A survey of point defects in crystals that contain germanium by calculated maximum gap near the Fermi level, change in volume per atom and distance to the site's neighbours

For 12 point defects in crystals that contain germanium, the maximum gap near the Fermi level, change in volume per atom and distance to the site's neighbours listed here were calculated with r2SCAN, using GPAW 26.7.0.

| crystal | crystal structure | defect | max. gap near the Fermi level (eV) | change in volume (%) | mean distance to neighbours (Å) |
|---|---|---|---|---|---|
| GeTe | R3m | Ga-doped, cell of 32 atoms | 0.33 | -0.6 | 3.03 |
| SiGe2 | I-4m2 | 25% Sb | 0.67 | 9.5 | 2.62 |
| SiGe | wurtzite | 5.56% As | 0.47 | 0.0 | 2.44 |
| ZnGeP2 | I-42d | 10% Au | 1.17 | 0.4 | 2.40 |
| SiGe3O8 | P2/m | 12.5% F | 1.03 | 8.0 | 2.21 |
| GeN2 | Pa-3 | As-doped, cell of 24 atoms | 0.88 | 2.4 | 2.09 |
| Si5Ge | Cmc2_1 | 25% P | 0.20 | -1.1 | 2.34 |
| SiGe5N8 | I-4 | 12.5% O | 1.15 | 3.2 | 1.95 |
| Si13Ge3 | Cm | Ga-doped, cell of 32 atoms | 0.47 | 0.5 | 2.42 |
| Si2GeC | I-42d | As-doped, cell of 32 atoms | 0.50 | -0.4 | 2.40 |
| Si11Ge | Pmm2 | As-doped, cell of 24 atoms | 0.59 | 0.1 | 2.44 |
| Si7Ge | Pm | 7.14% P | 0.23 | -1.0 | 2.36 |

As a rule, the change in volume per atom tends to be larger where the maximum gap near the Fermi level is larger. An exception appears with ZnGeP2 with 10% Au and SiGe2 with 25% Sb. Although ZnGeP2 with 10% Au has the larger maximum gap near the Fermi level (1.17 eV against 0.67 eV), its change in volume per atom of 0.4 % is smaller than the 9.5 % of SiGe2 with 25% Sb. A further exception is found for As-doped Si11Ge and Ga-doped Si13Ge3. As-doped Si11Ge has the larger maximum gap near the Fermi level (0.59 eV against 0.47 eV), yet its change in volume per atom of 0.1 % is smaller than the 0.5 % of Ga-doped Si13Ge3. Across the table, the change in volume per atom is largest for SiGe2 with 25% Sb (9.5 %) and smallest for Si5Ge with 25% P (-1.1 %).